## Table: mean nearest-neighbour distance and net spin moment per atom for crystals that contain iodine

The mean nearest-neighbour distance and net spin moment per atom of 6 crystals that contain iodine follow, all computed in the unnamed code with PBE+D3(BJ).

| crystal | structure | mean nearest-neighbour distance (Å) | net moment per atom (μB) |
|---|---|---|---|
| Ni2CuI6 | C2/m | 2.6992 | 0.4 |
| NaIn2CuI8 | P3m1 | 3.0114 | 0.0 |
| MnPbI4 | R-3m | 3.0652 | 0.8 |
| ScVI6 | P-31m | 2.7752 | 0.2 |
| TiCrI6 | R3 | 2.7403 | 0.5 |
| CrI3 | P3_112 | 2.7094 | 0.8 |

Of all entries, Ni2CuI6 shows the smallest mean nearest-neighbour distance, 2.6992 Å, and MnPbI4 the largest mean nearest-neighbour distance, 3.0652 Å. The table shows no consistent connection between mean nearest-neighbour distance and net spin moment per atom. The crystals Ni2CuI6 and CrI3 have nearly the same mean nearest-neighbour distance, 2.6992 Å and 2.7094 Å, but clearly different net spin moments per atom, 0.4 μB and 0.8 μB.